Take 9 crystals of space group I4/mcm. Their minimum direct gaps, as listed below, were obtained from PBEsol calculations in FLEUR MaX-R8.1. All structures had already been relaxed with r2SCAN. The values here were calculated on those structures. The mean atomic mass is the exception among the columns. It follows from the formula alone.

```
crystal  mean atomic mass (u)  minimum direct gap (eV)
SrZrO3                   45.4                    3.699
ScAlO3                   24.0                    2.776
TlAgI2                  141.5                    1.448
AlInO3                   38.0                    0.863
TlS                     118.2                    0.859
InTlS2                   95.8                    0.786
InTlTe2                 143.6                    0.657
InTlSe2                 119.3                    0.581
TlBiSe2                 142.8                    0.526
```

Now compare the minimum direct gap with the mean atomic mass. Crystals whose minimum direct gap is larger mostly have a lower mean atomic mass. This is a tendency, not a strict rule. Not every pair follows this. For TlAgI2, the minimum direct gap is 1.448 eV, above the 0.786 eV of InTlS2. But the mean atomic mass of TlAgI2 is 141.5 u, which is higher than the 95.8 u of InTlS2. SrZrO3 has the largest minimum direct gap here, 3.699 eV. TlBiSe2 has the smallest, 0.526 eV.